Results for point defects in crystals that contain oxygen: substitution energy, change in volume per atom and distance to the site's neighbours

We calculated the substitution energy, change in volume per atom and distance to the site's neighbours of 14 point defects in crystals that contain oxygen with r2SCAN, using VASP 6.6.1. The results are collected in the table.

```
crystal  crystal structure                      defect  substitution energy (eV)  change in volume (%)  mean distance to neighbours (Å)
ThSeO               P4/nmm  Te-doped, cell of 24 atoms                      1.30                   2.0                             3.33
Sr3AlO               Pm-3m  Cl-doped, cell of 40 atoms                      2.40                   3.8                             2.85
SrCaO2                R-3m  As-doped, cell of 28 atoms                      7.12                   6.2                             2.80
LaCuSO              P4/nmm  As-doped, cell of 32 atoms                      1.66                   1.2                             2.41
Mg2ZnO3              P-3m1  Bi-doped, cell of 24 atoms                      5.72                   9.0                             2.35
Al2O3                  R3m  Pb-doped, cell of 35 atoms                      7.00                   4.3                             2.29
MgO              rock salt  Cu-doped, cell of 32 atoms                      5.23                   0.2                             2.12
RuO2                rutile   F-doped, cell of 24 atoms                     -0.73                   1.0                             2.09
SrTiO3              I4/mcm  Sc-doped, cell of 40 atoms                      1.94                   1.9                             2.06
SrCu2O3               Cmmm  Au-doped, cell of 36 atoms                      1.68                   1.5                             2.04
Cr2O3                 R-3c  Mn-doped, cell of 40 atoms                      1.21                   0.2                             2.01
CdGeO3                R-3c  Si-doped, cell of 40 atoms                     -2.60                  -1.4                             1.83
Sr3V2O8               R-3m  Ti-doped, cell of 26 atoms                      1.80                   1.3                             1.80
TaVO5               P4/nmm  Ge-doped, cell of 28 atoms                      4.87                  -0.2                             1.74
```

The largest distance to the site's neighbours in the table was found for Te-doped ThSeO, at 3.33 Å. The smallest distance to the site's neighbours was that of Ge-doped TaVO5, at 1.74 Å. In most cases, the crystals with the larger distance to the site's neighbours also showed the larger change in volume per atom. Te-doped ThSeO and Bi-doped Mg2ZnO3 went against the tendency. The distance to the site's neighbours was larger for Te-doped ThSeO (3.33 Å) than for Bi-doped Mg2ZnO3 (2.35 Å), while the change in volume per atom of Te-doped ThSeO (2.0 %) was smaller than that of Bi-doped Mg2ZnO3 (9.0 %).

All defects were treated as neutral. Their energies refer to atoms exchanged with the pure elements.